### Crystals of space group Cmmm, with calculated volume per atom and formation energy

Calculations with LDA in VASP gave the volume per atom and formation energy of 11 crystals of space group Cmmm, which are collected in the table.

| crystal | volume per atom (Å³) | formation energy (eV/atom) |
|---|---|---|
| HfSiO4 | 9.91 | −3.3854 |
| RhIr3O8 | 10.33 | −1.2204 |
| HfTi2VO8 | 10.42 | −3.3575 |
| NbRuO4 | 10.81 | −2.2284 |
| Cr3MoO12 | 11.80 | −1.7532 |
| MgZnO2 | 11.97 | −2.3270 |
| Nb8C5N | 12.10 | −0.7207 |
| CuRu | 12.51 | 0.4324 |
| Hf2W | 18.42 | 0.1244 |
| Zr2W | 18.95 | 0.1188 |
| Ag2AuSn3 | 20.41 | 0.0370 |

The formation energy ranges from −3.3854 eV/atom for HfSiO4 to 0.4324 eV/atom for CuRu. In general, the volume per atom is larger where the formation energy is higher. Against the tendency, RhIr3O8 shows a higher formation energy than MgZnO2 (−1.2204 eV/atom against −2.3270 eV/atom) together with a smaller volume per atom (10.33 Å³ against 11.97 Å³). A mean formation energy of −2.3786 eV/atom is found for the 6 crystals that contain oxygen, and one of −0.0016 eV/atom for the others. With LDA, calculated volumes are usually a little too small, and the densities correspondingly a little too large.